## Computed values for crystals that contain palladium: mean nearest-neighbour distance and density

For 16 crystals that contain palladium we have calculated the mean nearest-neighbour distance and density with PBEsol, using the unnamed code, and the results are collected in the following table. One column stands apart: the mean atomic mass is fixed by the formula and is not a result of the calculations.

```
crystal,structure,mean atomic mass (u),mean nearest-neighbour distance (Å),density (g/cm³)
FePdPb4,I422,165.2,2.9054,12.309
Cr2Pd3Pt5,Pm,139.9,2.6998,16.171
LuInPd,P-62m,132.1,2.8165,10.806
Li2Cd2Pd7Pt5,I-42m,122.4,2.7034,13.783
PdPt3Se8,R-3,110.3,2.5303,9.519
HfTiPd6,P4/mmm,108.1,2.7426,11.990
LaPd2As2,I4/mmm,100.3,2.6683,8.770
PdSe,P4_2/mmc,92.7,2.4294,7.201
Ti2Pd3WGe3,Amm2,90.7,2.5252,9.975
MnPd2Ge,Heusler,85.1,2.6496,9.868
NiPd,P4/mmm,82.6,2.5913,10.864
MnFe2Ni5Pd4,Pmm2,73.8,2.5552,9.980
Ni5Pd,P-3m1,66.6,2.4537,9.822
NiPd2B3,Cmcm,50.7,1.9972,8.950
Cu2PdH2,I4/mmm,47.1,1.7754,9.082
Cu2PdO4,I4_1/a,42.5,1.8756,6.884
```

The density spans a range from 6.884 g/cm³ for Cu2PdO4 up to 16.171 g/cm³ for Cr2Pd3Pt5. As a broad tendency, the crystals with the higher density are also those with the larger mean nearest-neighbour distance, but the tendency admits exceptions. Compare Ti2Pd3WGe3 with LaPd2As2. The density is 9.975 g/cm³ for Ti2Pd3WGe3 and 8.770 g/cm³ for LaPd2As2, so that of Ti2Pd3WGe3 is higher. Even so, the mean nearest-neighbour distance of Ti2Pd3WGe3, 2.5252 Å, is smaller than that of LaPd2As2, 2.6683 Å.